This table covers 11 crystals that contain hydrogen. Their minimum optical phonon frequency, mean nearest-neighbour distance and band gap come from PBEsol calculations run in the unnamed code.

| crystal | min. optical phonon at Γ (cm⁻¹) | mean nearest-neighbour distance (Å) | band gap (eV) |
|---|---|---|---|
| Li2PtH6 (Fm-3m) | 190.4 | 1.795 | 2.54 |
| CaH2 (Pnma) | 127.1 | 2.267 | 2.81 |
| Ca4AlGa3Si4H4 (P3m1) | 90.5 | 2.070 | 0.00 |
| NiH (P4_2/mmc) | 82.6 | 1.641 | 0.00 |
| MgH2SO5 (C2/c) | 73.5 | 1.385 | 5.65 |
| RbGaSbH (P3m1) | 72.2 | 2.160 | 0.70 |
| Th2InH4 (I4/mcm) | 32.8 | 2.207 | 0.00 |
| CaPbH4 (Pmn2_1) | 24.1 | 2.278 | 0.00 |
| ZnSn2H6 (I4/mmm) | -265.4 | 1.991 | 0.00 |
| SnH (P4_2/mmc) | -415.3 | 2.128 | 0.00 |
| KLuCdH6 (P3m1) | -828.8 | 2.043 | 0.61 |

Sorting by the mean nearest-neighbour distance leaves the band gap without a clear pattern.

Negative entries among the phonon frequencies correspond to imaginary modes. A structure with an imaginary frequency is not stable in its present form.